Here are the calculated mean nearest-neighbour distance, surface energy, density of states near the Fermi level and work function for 15 films that contain copper, obtained with PBE in the unnamed plane-wave code.

| crystal | crystal structure | film | mean nearest-neighbour distance (Å) | surface energy (J/m²) | DOS within 0.2 eV of the Fermi level (states/eV per atom) | work function (eV) |
|---|---|---|---|---|---|---|
| CoCu3(110) | Fm-3m | 8.1 Å | 2.466 | 1.480 | 1.1 | 4.678 |
| Ca3Cu2Cl2O4(101) | I4/mmm | 7.6 Å | 2.209 | 0.752 | 0.4 | 5.365 |
| NaCu4Sb2(11-20) | R-3m | 4.3 Å | 2.612 | 0.651 | 0.4 | 4.179 |
| InCu2Sb(11-20) | P-6m2 | 8.4 Å | 2.607 | 0.765 | 0.5 | 4.415 |
| CuAu(11-20) | WC type | 8.6 Å | 2.585 | 0.965 | 0.3 | 4.806 |
| Cu3Sb(100) | Pmmn | 6.4 Å | 2.583 | 0.680 | 0.3 | 4.487 |
| Co2Ni3Cu2(11-20) | R3m | 3.7 Å | 2.373 | 2.112 | 1.3 | 4.457 |
| Al2Cu(100) | I4/mcm | 6.1 Å | 2.515 | 1.266 | 0.4 | 4.538 |
| MnCuAs(010) | Pnma | 3.7 Å | 2.472 | 0.822 | 0.8 | 4.116 |
| CuO(101) | P4_2/mmc | 5.1 Å | 1.856 | 0.474 | 0.7 | 5.567 |
| NiCuAgSn(110) | F-43m | 4.4 Å | 2.616 | 0.802 | 0.6 | 4.197 |
| Al2Cu2Pt(001) | C2/m | 13.4 Å | 2.511 | 1.437 | 0.3 | 3.791 |
| AlCu(100) | C2/m | 13.9 Å | 2.474 | 1.325 | 0.3 | 3.991 |
| CuBi(11-20) | NiAs type | 11.1 Å | 2.690 | 0.579 | 0.5 | 4.240 |
| CuPt(11-20) | R-3m | 9.6 Å | 2.615 | 1.862 | 0.6 | 4.854 |

The surface energy is highest for Co2Ni3Cu2(11-20) (2.112 J/m²) and lowest for CuO(101) (0.474 J/m²). Across these crystals, the density of states near the Fermi level says little about the surface energy. The mean surface energy is 0.699 J/m² for the 3 crystals that contain antimony and 1.156 J/m² for the remainder.